**The mean nearest-neighbour distance and surface energy of films that contain nickel**

Here we compare 13 films that contain nickel. For each, the table gives the mean nearest-neighbour distance and surface energy. These were calculated with SevenNet-0, using SevenNet.

```
crystal,crystal structure,film,mean nearest-neighbour distance (Å),surface energy (J/m²)
NiPt(11-20),R-3m,6.7 Å,2.5411,2.04
NiW(110),P4/mmm,7.5 Å,2.5376,2.76
Al2NiPt(100),Pmn2_1,8.3 Å,2.4944,1.46
NiCu5(010),C2/m,15.1 Å,2.4923,1.54
FeNi(110),P4/mmm,7.0 Å,2.4813,2.03
Al5Ni2Cu3(110),P4/mmm,4.2 Å,2.4793,1.19
Co2NiPd(110),Pmmm,6.2 Å,2.4710,1.56
NiTe2(11-20),CdI2 type,7.7 Å,2.4697,0.45
Co3NiCu2(100),C2/m,6.2 Å,2.4156,1.58
CoNiSi2(110),P4/mmm,11.8 Å,2.3617,0.39
NiPdSiGe(100),Pmn2_1,5.1 Å,2.3523,0.91
FeCoNi(11-20),P3m1,3.7 Å,2.3056,2.21
Co3NiB2(110),Fmm2,5.4 Å,2.0351,2.20
```

The highest surface energy in the table is that of NiW(110). The lowest is that of CoNiSi2(110). Compare the surface energy with the mean nearest-neighbour distance. No clear pattern connects the two in this table.